## Results for lead-doped crystals: change in volume per atom and maximum gap near the Fermi level

The 13 lead-doped crystals in the following table were each treated with r2SCAN in VASP, and the table shows the calculated change in volume per atom and maximum gap near the Fermi level.

```
crystal     crystal structure                      defect  change in volume (%)  max. gap near the Fermi level (eV)
GaIn3P4                   R3m  Pb-doped, cell of 32 atoms                 1.567                                 0.4
AlGa2InAs4                 Pm  Pb-doped, cell of 32 atoms                 3.000                                 0.4
ScAlInN3                P-3m1  Pb-doped, cell of 48 atoms                 1.790                                 0.5
AlGa2In3P6               P3m1  Pb-doped, cell of 36 atoms                 2.389                                 0.5
RhBO3                    R-3c  Pb-doped, cell of 40 atoms                 4.635                                 0.6
Sc4InN5                I4/mmm  Pb-doped, cell of 50 atoms                 0.632                                 0.7
Y2Sc2InN5                 R3m  Pb-doped, cell of 40 atoms                 0.493                                 0.8
GaBN2                    P3m1  Pb-doped, cell of 48 atoms                 2.660                                 0.9
SnS                      Pnma  Pb-doped, cell of 32 atoms                 0.437                                 1.2
Al2B3N5                   R3m  Pb-doped, cell of 40 atoms                 3.666                                 1.3
Sc2GaInO6                  R3  Pb-doped, cell of 40 atoms                 3.290                                 1.7
ZrO2                   P2_1/c  Pb-doped, cell of 24 atoms                 1.643                                 2.7
Ca2NbBiO6                Amm2  Pb-doped, cell of 40 atoms                -0.835                                 3.4
```

No clear trend links the maximum gap near the Fermi level to the change in volume per atom in these results. The 4 crystals that contain oxygen have a mean maximum gap near the Fermi level of 2.1 eV, compared with 0.7 eV for the others.